## Calculated formation energy and density of crystals that contain cadmium

For this exercise, 11 crystals that contain cadmium were calculated with PET-OMAD-S in UPET 0.3.1, and the table gives their formation energy and density.

| crystal | structure | formation energy (eV/atom) | density (g/cm³) |
|---|---|---|---|
| MgCdS2 | P3m1 | −1.03 | 3.53 |
| Mg3CdSe3S | R3m | −1.09 | 3.67 |
| Cs2CdPbBr3Cl3 | R3m | −1.46 | 4.55 |
| Mg2ZnCdTe4 | P1 | −0.60 | 4.75 |
| ZnCd2SeS2 | I-4m2 | −0.65 | 5.04 |
| Cd3TeS2 | I-4m2 | −0.52 | 5.30 |
| BeCd2Se3 | P3m1 | −0.55 | 5.38 |
| Ca3Cd2Hg | P-3m1 | −0.46 | 5.73 |
| CdPbTe2 | P-4m2 | −0.20 | 5.95 |
| Cd5HgTe6 | P31m | −0.34 | 6.16 |
| SrGa2Cd2 | I4/mmm | −0.38 | 6.61 |

Looking down the density column, the largest value belongs to SrGa2Cd2 (6.61 g/cm³) and the smallest to MgCdS2 (3.53 g/cm³). Crystals with a higher formation energy mostly have a higher density as well. Check MgCdS2 and Cs2CdPbBr3Cl3 for yourself. MgCdS2 has the higher formation energy (−1.03 eV/atom, against −1.46 eV/atom for Cs2CdPbBr3Cl3), yet its density (3.53 g/cm³) is lower than that of Cs2CdPbBr3Cl3 (4.55 g/cm³). Likewise, CdPbTe2 and SrGa2Cd2 do not follow the tendency. For CdPbTe2 we find a formation energy of −0.20 eV/atom and a density of 5.95 g/cm³, for SrGa2Cd2 a formation energy of −0.38 eV/atom and a density of 6.61 g/cm³. So CdPbTe2 has the higher formation energy, while its density is lower. Of the crystals in the table, 3 contain magnesium. Their mean density is 3.98 g/cm³, compared with 5.59 g/cm³ for all the others.